Set: 6 crystals of space group P4/mmm that contain platinum. Quantities: elastic constant C12 and maximum atomic spin moment. Source: PBE calculations in VASP.

```
crystal     C12 (GPa)  max. spin moment of an atom (μB)
Al2CoPt         163.6                               0.8
CoPt             96.9                               1.9
Fe2Co2NiPt      187.7                               2.8
Fe3Co2Pt        108.6                               2.9
Fe2PdPt          73.9                               2.9
Fe3Pd2Pt         68.1                               3.0
```

A larger maximum atomic spin moment usually goes with a lower elastic constant C12 in this table. Compare Fe2Co2NiPt and Al2CoPt. Fe2Co2NiPt has the larger maximum atomic spin moment, 2.8 μB against 0.8 μB. Its elastic constant C12, 187.7 GPa, is still higher than the 163.6 GPa of Al2CoPt. Top of the range in elastic constant C12: Fe2Co2NiPt, 187.7 GPa. Bottom: Fe3Pd2Pt, 68.1 GPa.